## Formation energy, Young's modulus and lattice parameter a for a set of crystals of space group Fm-3m that contain oxygen

For 6 crystals of space group Fm-3m that contain oxygen, the following table gives the formation energy, Young's modulus and lattice parameter a as calculated with SevenNet-l3i5+D3(BJ) in SevenNet 0.13.0.

<table>
<tr><th>crystal</th><th>formation energy (eV/atom)</th><th>Young's modulus (GPa)</th><th>a (Å)</th></tr>
<tr><td>HfTiPb2O6</td><td>-2.4817</td><td>202.35</td><td>8.071</td></tr>
<tr><td>Ba2TaGaO6</td><td>-2.8111</td><td>217.17</td><td>8.104</td></tr>
<tr><td>SrHf2PbO6</td><td>-3.0333</td><td>234.21</td><td>8.255</td></tr>
<tr><td>Ba2TiPbO6</td><td>-2.4876</td><td>200.93</td><td>8.332</td></tr>
<tr><td>Ba2SnPbO6</td><td>-2.0430</td><td>192.10</td><td>8.499</td></tr>
<tr><td>Na6AgAuO2</td><td>-0.7743</td><td>51.48</td><td>9.179</td></tr>
</table>

On the whole, the formation energy falls as the Young's modulus rises, with some exceptions. An exception is HfTiPb2O6: its Young's modulus of 202.35 GPa is higher than that of Ba2TiPbO6 (200.93 GPa), while its formation energy of -2.4817 eV/atom is higher than that of Ba2TiPbO6 (-2.4876 eV/atom). SrHf2PbO6 has the highest Young's modulus in the table, 234.21 GPa, and Na6AgAuO2 has the lowest, 51.48 GPa.